Calculated defect formation energy and outward shift of the neighbours of point defects in crystals that contain sulfur

I calculated the defect formation energy and outward shift of the neighbours of 20 point defects in crystals that contain sulfur with PET-OMAD-S, using UPET 0.3.1, and collect the results in the table below.

```
crystal,crystal structure,defect,defect formation energy (eV),mean outward shift of neighbours (Å)
Pb7SeS6,C2/m,"Pb vacancy (site 4 of 4), cell of 27 atoms",1.854,0.132
SnS2,Fd-3m,"S-on-Sn antisite, cell of 24 atoms",3.332,-0.116
MgPb2Se2S,P-3m1,"Pb-on-Mg antisite, cell of 24 atoms",1.710,0.169
Zn3BeS4,R3m,"Zn vacancy (site 2 of 3), cell of 31 atoms",3.966,-0.113
HfSiS,P4/nmm,"S vacancy, cell of 23 atoms",3.571,0.042
W2SnSe2S4,–,"W vacancy (next to 3 S and 3 Se), sheet, cell of 26 atoms",4.736,0.124
Mg2Zn2SeS3,P3m1,"Mg-on-Zn antisite (next to 1 S and 3 Se), cell of 32 atoms",-0.976,0.079
Pb4Te2SeS,C2/m,"Se-on-Pb antisite (next to 1 S, 2 Se and 3 Te), cell of 32 atoms",1.869,-0.036
Cd4SeS3,P3m1,"S vacancy (site 3 of 3), cell of 31 atoms",2.652,-0.237
Ga2Cu2Se3S,C2,"S vacancy, cell of 31 atoms",2.689,0.105
Nb2PdS6,–,"Nb vacancy, sheet, cell of 26 atoms",6.163,0.029
Zn7HgTe2S6,P3m1,"S vacancy (site 3 of 6), cell of 47 atoms",1.247,-0.463
NbCo2SbS2,Pmn2_1,"Sb vacancy, cell of 23 atoms",2.008,0.139
SnPb4TeS4,Cm,"Pb vacancy (site 1 of 4), cell of 29 atoms",1.201,0.067
HfSnTe2S2,Imma,"Sn-on-Hf antisite, cell of 24 atoms",2.675,0.084
MgZn2CdS4,Pm,"S vacancy (next to 1 Cd, 2 Mg and 1 Zn), cell of 31 atoms",3.325,-0.299
Pb6SeS5,P2/m,"Se-on-S antisite (site 3 of 3), cell of 24 atoms",0.049,0.056
Hf6Ta2TeSe14S,–,"Hf vacancy (site 4 of 4), sheet, cell of 23 atoms",5.345,-0.003
MgCdSeS,Pmm2,"Mg-on-Cd antisite, cell of 32 atoms",-1.430,-0.064
CuS2,Pa-3,"S vacancy, cell of 23 atoms",1.150,-0.047
```

The outward shifts of the neighbours and defect formation energies in the table do not vary together in any evident manner.